For 7 point defects in crystals that contain boron, the change in volume per atom, substitution energy, density of states near the Fermi level and distance to the site's neighbours were calculated with r2SCAN+SOC using the unnamed plane-wave code and are given below.

```
crystal  crystal structure                      defect  change in volume (%)  substitution energy (eV)  DOS within 0.4 eV of the Fermi level (states/eV per atom)  mean distance to neighbours (Å)
VB2                 P6/mmm  Hf-doped, cell of 24 atoms                   3.8                    −0.015                                                      0.380                            2.364
HfB2                P6/mmm  Ti-doped, cell of 24 atoms                  −1.5                     0.080                                                      0.105                            2.473
VMoB4                 Pmmm  Nb-doped, cell of 24 atoms                   2.2                     0.136                                                      0.429                            2.390
NbB2                P6/mmm   V-doped, cell of 54 atoms                  −0.7                     0.233                                                      0.342                            2.405
YB4                 P4/mbm  Lu-doped, cell of 40 atoms                  −0.5                     0.360                                                      0.110                            2.805
ZrB2                P6/mmm   V-doped, cell of 24 atoms                  −2.7                     1.780                                                      0.172                            2.484
W2B                 I4/mcm  Bi-doped, cell of 24 atoms                   2.5                     5.872                                                      0.469                            2.859
```

The substitution energy and the distance to the site's neighbours tend to rise together: a higher substitution energy usually comes with a larger distance to the site's neighbours. Nb-doped VMoB4 and Ti-doped HfB2 run against this tendency. The substitution energy is 0.136 eV for Nb-doped VMoB4 and 0.080 eV for Ti-doped HfB2, but the distance to the site's neighbours of Nb-doped VMoB4, 2.390 Å, is smaller than that of Ti-doped HfB2, 2.473 Å. The highest substitution energy belongs to Bi-doped W2B (5.872 eV). The lowest belongs to Hf-doped VB2 (−0.015 eV). Only neutral defects are considered, and their energies assume exchange of atoms with the pure elements.